# Table of volume per atom, transverse speed of sound and shear modulus for crystals that contain gallium

Calculated values of volume per atom, transverse speed of sound and shear modulus for 11 crystals that contain gallium follow. Method: PBEsol. Program: VASP.

```
crystal,structure,volume per atom (Å³),transverse speed of sound (km/s),shear modulus (GPa)
GaInAg2S4,I-42m,22.31,1.970,19.1
GaIn3Sb2P2,R3m,28.33,2.258,26.9
AlGa2Ag3S6,P31c,18.19,2.359,28.9
AlGa3H12,R-3m,12.02,3.706,29.4
GaInSbP,Pmm2,26.84,2.401,30.1
GaP,WC type,17.05,2.490,30.4
GaInAs2,R3m,25.47,2.429,31.7
Ga4Sb2AsP,Cm,24.71,2.687,38.1
Ga5As3P2,Imm2,21.59,3.106,47.1
ScAlGa2N4,Pm,11.82,4.076,78.0
Y2Sc5GaN8,P4/mmm,11.86,5.169,136.6
```

The largest volume per atom belongs to GaIn3Sb2P2 (28.33 Å³), the smallest volume per atom to ScAlGa2N4 (11.82 Å³). As a rule, the volume per atom is smaller where the transverse speed of sound is higher. GaInSbP is an exception: its transverse speed of sound is higher than that of GaInAg2S4 (2.401 km/s against 1.970 km/s), yet its volume per atom is larger (26.84 Å³ against 22.31 Å³). The same reversal holds for Ga4Sb2AsP relative to AlGa2Ag3S6: a higher transverse speed of sound (2.687 km/s against 2.359 km/s) together with a larger volume per atom (24.71 Å³ against 18.19 Å³). The transverse speed of sound of AlGa2Ag3S6 (2.359 km/s) nearly matches that of GaInSbP (2.401 km/s), while the volume per atom differs clearly, 18.19 Å³ against 26.84 Å³. Mean volume per atom: 26.63 Å³ for the 3 crystals that contain antimony, 17.54 Å³ for the rest.